**Density, formation energy and lattice parameter a of crystals of space group P-6m2 that contain selenium**

Here we turn to 9 crystals of space group P-6m2 that contain selenium, whose density, formation energy and lattice parameter a were calculated with PBE+D3. All calculations were made in CP2K, and the table below sets out the results.

```
crystal     density (g/cm³)  formation energy (eV/atom)   a (Å)
In2SeS                 4.95                       -0.59  3.9895
GaSe                   4.89                       -0.63  3.8093
GaHgTeSe               6.24                       -0.17  4.3050
Ga2SeS                 4.40                       -0.70  3.7121
GaInSe2                5.14                       -0.57  3.9370
AlGaIn2Se6             5.30                       -0.50  4.2134
Al2SeS                 2.94                       -0.85  3.6603
GaTlTeSe               6.32                       -0.29  4.1708
GaAuTeSe               6.87                       -0.04  4.1295
```

Of all the crystals in the table, GaHgTeSe has the largest lattice parameter a, 4.3050 Å, and Al2SeS the smallest, 3.6603 Å. The lattice parameter a tends to follow the formation energy. Crystals whose formation energy is higher mostly show a larger lattice parameter a, though not in every case. The tendency does not hold for GaAuTeSe and AlGaIn2Se6. Here the crystal with the higher formation energy, GaAuTeSe (-0.04 eV/atom against -0.50 eV/atom), has the smaller lattice parameter a: 4.1295 Å against 4.2134 Å.